Calculated gap between filled and empty levels and change in volume per atom of phosphorus-doped crystals

The table below lists the gap between filled and empty levels and change in volume per atom of 8 phosphorus-doped crystals, as calculated with HSE06 in the unnamed code.

```
crystal     crystal structure                     defect  gap between filled and empty levels (eV)  change in volume (%)
GaInTe2                I4/mcm  P-doped, cell of 32 atoms                                      0.00                 −3.94
Ga2Te3                 I4_1md  P-doped, cell of 30 atoms                                      0.72                 −0.70
ZnHg3Se2S2               Pmm2  P-doped, cell of 32 atoms                                      0.00                 −0.17
Mg6Se5S                  C2/m  P-doped, cell of 48 atoms                                      0.00                  0.34
SrZrO3                   Pnma  P-doped, cell of 40 atoms                                      1.63                  3.39
Sc2Ge2O7                 C2/m  P-doped, cell of 33 atoms                                      2.07                  3.85
AlAgO2                 Pna2_1  P-doped, cell of 32 atoms                                      0.93                  3.86
TiO2                 I4_1/amd  P-doped, cell of 30 atoms                                      1.87                  5.26
```

As a rule, those crystals whose change in volume per atom is larger also have a gap between filled and empty levels that is larger. Not every crystal fits. P-doped Mg6Se5S has a larger change in volume per atom than P-doped Ga2Te3 (0.34 % against −0.70 %), but a smaller gap between filled and empty levels (0.00 eV against 0.72 eV).

Averaged over the 4 crystals that contain oxygen, the change in volume per atom is 4.09 %. For the remaining crystals the average is −1.12 %. For P-doped Sc2Ge2O7 the change in volume per atom is 3.85 % and for P-doped AlAgO2 it is 3.86 %, nearly the same value, but the gap between filled and empty levels is 2.07 eV for the former and 0.93 eV for the latter. The change in volume per atom is largest for P-doped TiO2, with 5.26 %, and smallest for P-doped GaInTe2, with −3.94 %.